Here we look at 12 films that contain aluminium. For each of them the table gives the minimum direct gap, ionisation energy, electron affinity and mean nearest-neighbour distance, calculated with LDA in CP2K.

| crystal | crystal structure | film | minimum direct gap (eV) | ionisation energy (eV) | electron affinity (eV) | mean nearest-neighbour distance (Å) |
|---|---|---|---|---|---|---|
| AlAgSe2(110) | I-42d | 8.4 Å | 1.8 | 5.815 | 4.084 | 2.40 |
| AlGaSbAs(11-20) | R3m | 4.1 Å | 1.6 | 5.292 | 3.824 | 2.44 |
| Al5Ga3B2N10(11-20) | – | 8 Å, B at the surface | 2.2 | 5.447 | 3.289 | 1.73 |
| AlGaB2N4(11-20) | P3m1 | 5.8 Å | 2.1 | 5.353 | 3.256 | 1.54 |
| AlGa4Sb5(100) | Imm2 | 4.3 Å | 1.2 | 5.011 | 3.971 | 2.58 |
| AlP(10-10) | wurtzite | 6.7 Å | 2.2 | 5.891 | 4.112 | 2.29 |
| Al2InSbAs2(100) | Imm2 | 10.5 Å | 0.9 | 5.014 | 4.462 | 2.49 |
| Al3AsP2(100) | Pmn2_1 | 7.9 Å | 1.6 | 5.724 | 4.468 | 2.34 |
| Al2In2BAs5(010) | Cm | 7.9 Å | 0.9 | 5.240 | 4.362 | 2.31 |
| AlN(001) | rock salt | 8.1 Å | 3.7 | 5.008 | 1.261 | 1.99 |
| GaAlN2(11-20) | P3m1 | 9.5 Å | 2.4 | 6.061 | 3.640 | 1.85 |
| AlIn2SbP2(010) | Imm2 | 4.3 Å | 0.9 | 4.706 | 3.788 | 2.45 |

- The minimum direct gap and the mean nearest-neighbour distance tend to move in opposite directions: where the minimum direct gap is larger, the mean nearest-neighbour distance is mostly smaller.
- We should not read too much into this tendency. For AlGaSbAs(11-20) the minimum direct gap is 1.6 eV and for Al2In2BAs5(010) it is 0.9 eV, so AlGaSbAs(11-20) has the larger minimum direct gap. Its mean nearest-neighbour distance, however, is larger, at 2.44 Å against 2.31 Å.
- A further exception is AlN(001) compared with AlGaB2N4(11-20): its minimum direct gap is larger (3.7 eV against 2.1 eV), yet its mean nearest-neighbour distance is larger (1.99 Å against 1.54 Å).
- The mean nearest-neighbour distance of AlGa4Sb5(100), 2.58 Å, is the largest in the table, while that of AlGaB2N4(11-20), 1.54 Å, is the smallest.